Here are formation energy and Fermi velocity for 10 crystals that contain carbon. Every value was calculated with rev-vdW-DF2, using VASP.

```json
[
  {"crystal": "SnC (WC type)", "formation energy (eV/atom)": 1.546, "mean Fermi velocity (×10⁵ m/s)": 7.911},
  {"crystal": "Ge2C (I4/mmm)", "formation energy (eV/atom)": 1.308, "mean Fermi velocity (×10⁵ m/s)": 8.697},
  {"crystal": "SiPbC2 (Pmm2)", "formation energy (eV/atom)": 0.839, "mean Fermi velocity (×10⁵ m/s)": 7.938},
  {"crystal": "B2TeC (P3m1)", "formation energy (eV/atom)": 0.779, "mean Fermi velocity (×10⁵ m/s)": 6.123},
  {"crystal": "GePbCS (P3m1)", "formation energy (eV/atom)": 0.404, "mean Fermi velocity (×10⁵ m/s)": 5.316},
  {"crystal": "GePbSeC (P3m1)", "formation energy (eV/atom)": 0.360, "mean Fermi velocity (×10⁵ m/s)": 7.930},
  {"crystal": "TiPbSeC (P3m1)", "formation energy (eV/atom)": 0.013, "mean Fermi velocity (×10⁵ m/s)": 5.859},
  {"crystal": "GaMo2C (R3m)", "formation energy (eV/atom)": -0.164, "mean Fermi velocity (×10⁵ m/s)": 4.461},
  {"crystal": "V2GaC (R3m)", "formation energy (eV/atom)": -0.550, "mean Fermi velocity (×10⁵ m/s)": 3.115},
  {"crystal": "Nb2GaC (R3m)", "formation energy (eV/atom)": -0.557, "mean Fermi velocity (×10⁵ m/s)": 4.680}
]
```

Ge2C has the highest Fermi velocity here (8.697 ×10⁵ m/s), and V2GaC the lowest (3.115 ×10⁵ m/s). In general, a higher Fermi velocity comes with a higher formation energy in this table. An exception shows up with SiPbC2, whose Fermi velocity of 7.938 ×10⁵ m/s is higher than that of SnC (7.911 ×10⁵ m/s). Its formation energy, 0.839 eV/atom, is nonetheless lower than the 1.546 eV/atom of SnC. Splitting the table, the 3 crystals that contain gallium average 4.085 ×10⁵ m/s in Fermi velocity, and the others 7.111 ×10⁵ m/s.